## Calculated density, volume per atom, minimum direct gap and formation energy of crystals of space group Cmc2_1

Listed below are the density, volume per atom, minimum direct gap and formation energy of 16 crystals of space group Cmc2_1, as calculated using r2SCAN and the unnamed code.

| crystal | density (g/cm³) | volume per atom (Å³) | minimum direct gap (eV) | formation energy (eV/atom) |
|---|---|---|---|---|
| BaMgF4 | 4.5 | 14.5 | 8.0 | -4.017 |
| Ag2SnTe2Se | 5.9 | 31.6 | 0.2 | -0.191 |
| Cu2GeSe2S | 5.3 | 20.4 | 0.3 | -0.317 |
| Zn2CdSeS2 | 4.8 | 22.3 | 2.0 | -0.895 |
| NbBiO4 | 7.3 | 13.9 | 3.2 | -2.279 |
| Ag2SiSe3 | 5.4 | 24.7 | 1.2 | -0.320 |
| Hf2N2O | 6.6 | 20.1 | 3.8 | -2.218 |
| Ga3As2P | 4.9 | 21.9 | 1.3 | -0.468 |
| Al3As2P | 3.3 | 22.1 | 2.5 | -0.664 |
| Sr2ZnAsP | 4.4 | 26.3 | 0.9 | -1.139 |
| SrZnF4 | 4.6 | 13.7 | 5.4 | -3.401 |
| Ga3AsN2 | 6.0 | 14.4 | 1.8 | -0.404 |
| LaTaSe4 | 6.6 | 26.6 | 0.3 | -1.312 |
| Mg2ZnSe2S | 3.5 | 23.9 | 3.1 | -1.308 |
| Sr2MgSb2 | 4.3 | 34.3 | 1.5 | -1.130 |
| Sc2GaN3 | 4.4 | 12.6 | 1.4 | -1.483 |

Crystals with a higher formation energy tend to have a smaller minimum direct gap. Not all crystals follow this pattern. The formation energy is higher for Ga3AsN2 (-0.404 eV/atom) than for LaTaSe4 (-1.312 eV/atom), whereas the minimum direct gap of Ga3AsN2 (1.8 eV) is larger than that of LaTaSe4 (0.3 eV). Al3As2P and Sc2GaN3 likewise do not follow the tendency. With -0.664 eV/atom, the formation energy of Al3As2P is higher than the -1.483 eV/atom of Sc2GaN3, but its minimum direct gap (2.5 eV) is larger than that of Sc2GaN3 (1.4 eV). Among the crystals considered, BaMgF4 has the largest minimum direct gap (8.0 eV) and Ag2SnTe2Se the smallest (0.2 eV).